Calculated with HSE06 in VASP 6.6.1, the minimum direct gaps of 14 crystals of space group P-4m2 that contain nitrogen are set out below. Before these calculations, the crystal structures were relaxed with PBEsol. The mean atomic mass is not a calculated result but follows from the formula.

| crystal | minimum direct gap (eV) | mean atomic mass (u) |
|---|---|---|
| GaInN2 | 1.44 | 53.14 |
| ScGaN2 | 4.08 | 35.67 |
| NaHfCuN2 | 2.10 | 58.61 |
| RbTiCuN2 | 2.26 | 44.98 |
| ScInN2 | 3.03 | 46.95 |
| ScBN2 | 2.04 | 20.95 |
| RbYCdN2 | 2.09 | 62.96 |
| B2PN | 1.29 | 16.65 |
| ScAlN2 | 4.27 | 24.99 |
| CsLiSnN2 | 1.85 | 57.31 |
| HfTiN2F2 | 3.87 | 48.73 |
| LiAgSnN2 | 0.25 | 52.31 |
| B2AsN | 0.63 | 27.64 |
| ZrHfN2F2 | 5.13 | 55.95 |

The values of minimum direct gap span the interval between LiAgSnN2, with 0.25 eV, and ZrHfN2F2, with 5.13 eV. In this table the minimum direct gap and the mean atomic mass show no clear relation.